Crystals of space group P4/mmm: formation energy and density

For 7 crystals of space group P4/mmm, the formation energy and density were calculated with PBEsol using GPAW 26.7.0, and the results are given below.

| crystal | formation energy (eV/atom) | density (g/cm³) |
|---|---|---|
| NbW3 | -0.0640 | 16.683 |
| Co9Ni2Pt | -0.0038 | 10.675 |
| BaPbBi2 | -0.4979 | 9.745 |
| Al2CuRh | -0.6447 | 6.957 |
| BaGeSO2 | -1.5000 | 5.819 |
| Cs4SnPbCl12 | -1.5248 | 3.828 |
| Rb5PBr2 | -0.8886 | 2.175 |

As a tendency, the density was higher for crystals with a higher formation energy. Co9Ni2Pt was an exception when compared with NbW3. Its formation energy was higher, -0.0038 eV/atom against -0.0640 eV/atom, and yet its density was lower, 10.675 g/cm³ against 16.683 g/cm³. Of all entries, the density of NbW3 was highest (16.683 g/cm³), and that of Rb5PBr2 was lowest (2.175 g/cm³).